### Crystals that contain hafnium and their calculated volume per atom, minimum direct gap, density and effective electron mass

Calculations with PBE+U in VASP give the volume per atom, minimum direct gap, density and effective electron mass listed below for 6 crystals that contain hafnium.

| crystal | volume per atom (Å³) | minimum direct gap (eV) | density (g/cm³) | electron mass (mₑ) |
|---|---|---|---|---|
| Hf3SnO8 (Pm-3m) | 11.016 | 0.501 | 9.8 | 0.28 |
| Hf3TiO8 (Pm-3m) | 10.609 | 2.205 | 9.3 | 1.74 |
| HfTiPb2O6 (Fm-3m) | 13.456 | 2.562 | 9.1 | 0.27 |
| HfTiPb2O6 (P4mm) | 13.828 | 2.797 | 8.8 | 0.32 |
| ZrHf3O8 (Pm-3m) | 10.950 | 3.426 | 9.5 | 0.89 |
| Hf2GeO6 (C222) | 22.410 | 4.396 | 4.3 | 0.67 |

As a general tendency, the density is lower where the volume per atom is larger. The tendency does not hold for every pair. For Hf3SnO8, the volume per atom is larger than for Hf3TiO8 (11.016 Å³ and 10.609 Å³), but the density is higher (9.8 g/cm³ and 9.3 g/cm³). The larger volume per atom of Hf3SnO8 would by itself lower its density. Its mean atomic mass, however, is 65 u, against 59 u for Hf3TiO8, and this is what makes Hf3SnO8 the denser of the two. The volume per atom ranges from 10.609 Å³ for Hf3TiO8 to 22.410 Å³ for Hf2GeO6.